Listed here are the electron affinity, ionisation energy and band gap of 7 films that contain sulfur. All values were obtained from vdW-DF-cx calculations run in VASP. The crystal structures had been relaxed beforehand with PBEsol, a different method from the one used here.

\begin{tabular}{lrrrrr}
\hline
crystal & crystal structure & film & electron affinity (eV) & ionisation energy (eV) & band gap (eV) \\
\hline
PbSnS2(110) & P4/mmm & 11.8 Å & 3.3 & 4.3 & 1.03 \\
Pb2SeS(110) & P4mm & 18.4 Å & 3.7 & 4.5 & 0.80 \\
SnPbSeS(11-20) & R3m & 6.3 Å & 4.0 & 4.3 & 0.31 \\
CdHgS2(11-20) & P3m1 & 4.1 Å & 4.1 & 5.9 & 1.86 \\
CdZnS2(11-20) & R3m & 7.9 Å & 4.1 & 6.1 & 2.00 \\
InCuTeS(11-20) & R3m & 8.4 Å & 4.7 & 4.9 & 0.18 \\
La5Bi5S2O18(001) & – & 10 Å, S at the surface & 5.7 & 5.9 & 0.29 \\
\hline
\end{tabular}

Of all entries, La5Bi5S2O18(001) has the largest electron affinity, at 5.7 eV, while PbSnS2(110) has the smallest electron affinity, at 3.3 eV. A higher ionisation energy mostly goes together with a larger electron affinity in this table. Exceptions exist, such as CdHgS2(11-20) compared with InCuTeS(11-20). The ionisation energy of CdHgS2(11-20) (5.9 eV) is higher than that of InCuTeS(11-20) (4.9 eV), but its electron affinity (4.1 eV) is smaller than 4.7 eV. The 3 crystals that contain lead have a mean electron affinity of 3.7 eV. For the remaining crystals it is 4.7 eV.